### Work function, mean nearest-neighbour distance, band gap and surface energy for a set of films with (11-20) faces

The following values of work function, mean nearest-neighbour distance, band gap and surface energy were computed for 14 films with (11-20) faces. All calculations were performed with PBEsol in VASP.

| crystal | crystal structure | film | work function (eV) | mean nearest-neighbour distance (Å) | band gap (eV) | surface energy (J/m²) |
|---|---|---|---|---|---|---|
| AgSbTe2(11-20) | R-3m | 6.4 Å | 4.614 | 2.8737 | 0.000 | 0.48 |
| CuAuSn2(11-20) | P-3m1 | 8.5 Å | 4.548 | 2.6523 | 0.000 | 0.88 |
| CaMgSi(11-20) | P-6m2 | 11.4 Å | 3.827 | 2.7932 | 0.000 | 0.97 |
| Lu2Pt2BiSb(11-20) | R3m | 4.6 Å | 3.637 | 2.6557 | 0.000 | 1.20 |
| AlCu(11-20) | R-3m | 6.9 Å | 4.403 | 2.5280 | 0.000 | 1.30 |
| CoCuSn2(11-20) | P-3m1 | 6.0 Å | 4.448 | 2.5236 | 0.000 | 1.30 |
| HfMoN2(11-20) | P-6m2 | 3.6 Å | 3.222 | 2.0309 | 0.000 | 1.64 |
| TaSiC2(11-20) | P6_3mc | 6.4 Å | 4.022 | 1.8864 | 0.000 | 2.05 |
| ZrTi2(11-20) | P-6m2 | 7.0 Å | 4.317 | 2.7281 | 0.000 | 2.09 |
| NiCu3(11-20) | R-3m | 3.7 Å | 4.572 | 2.3981 | 0.000 | 2.11 |
| ZrTiN2(11-20) | P-6m2 | 7.6 Å | 3.646 | 2.0673 | 0.000 | 2.79 |
| TiMoN2(11-20) | P-6m2 | 7.1 Å | 4.082 | 2.0553 | 0.000 | 2.94 |
| Al2GaN3(11-20) | P-3m1 | 4.4 Å | 4.496 | 1.9949 | 0.000 | 3.14 |
| ZrRuN2(11-20) | R-3m | 8.2 Å | 4.035 | 2.1146 | 0.000 | 3.14 |

A similar surface energy does not guarantee a similar mean nearest-neighbour distance. For TaSiC2(11-20) and ZrTi2(11-20), the surface energy is 2.05 J/m² and 2.09 J/m², but the mean nearest-neighbour distance is 1.8864 Å and 2.7281 Å. On the whole, a higher surface energy is accompanied by a smaller mean nearest-neighbour distance, though some exceptions occur. If ZrRuN2(11-20) is compared with TaSiC2(11-20), the tendency is seen to be reversed. The surface energy of ZrRuN2(11-20) (3.14 J/m²) is higher than that of TaSiC2(11-20) (2.05 J/m²), whereas its mean nearest-neighbour distance (2.1146 Å) is larger than that of TaSiC2(11-20) (1.8864 Å). Another case of this kind is found when ZrTi2(11-20) is compared with CoCuSn2(11-20). The higher surface energy belongs to ZrTi2(11-20) (2.09 J/m² versus 1.30 J/m²), but a mean nearest-neighbour distance of 2.7281 Å is obtained for it, which is larger than the 2.5236 Å of CoCuSn2(11-20). For the 5 crystals that contain nitrogen, the surface energy averages 2.73 J/m². The remaining crystals average 1.38 J/m².